The table below lists the maximum zone-centre phonon frequency without LO shift, effective hole mass and density of 9 crystals that contain bromine, all calculated with PBE+D3(BJ) in the unnamed plane-wave code.

| crystal | max. phonon at Γ, no LO shift (cm⁻¹) | hole mass (mₑ) | density (g/cm³) |
|---|---|---|---|
| Ca2BrCl3 (P3m1) | 281 | 1.501 | 2.579 |
| NaLiNb2Br12 (Pc) | 287 | 1.911 | 4.244 |
| CaCdBr4 (P2/m) | 224 | 1.020 | 4.294 |
| LiBiBr2Cl2 (Cmmm) | 263 | 0.720 | 4.368 |
| AgSbBr4 (P3m1) | 203 | 1.087 | 4.883 |
| NbSe2Br2 (C2/m) | 337 | 1.671 | 5.427 |
| SrHgPBr (Pmm2) | 330 | 0.965 | 5.667 |
| AuBr (P4_2/ncm) | 240 | 0.688 | 8.415 |
| Au2BrF (I4_1md) | 381 | 0.509 | 9.233 |

- The largest effective hole mass in the table belongs to NaLiNb2Br12, at 1.911 mₑ, and the smallest to Au2BrF, at 0.509 mₑ.
- There is a tendency, rather than a strict rule, for a higher density to accompany a smaller effective hole mass.
- The trend does not hold for NbSe2Br2 and CaCdBr4. Although the density of NbSe2Br2 is higher (5.427 g/cm³ against 4.294 g/cm³), its effective hole mass of 1.671 mₑ is larger than the 1.020 mₑ of CaCdBr4.
- Although NaLiNb2Br12 and CaCdBr4 are almost matched in density (4.244 g/cm³ versus 4.294 g/cm³), they are well apart in effective hole mass (1.911 mₑ versus 1.020 mₑ).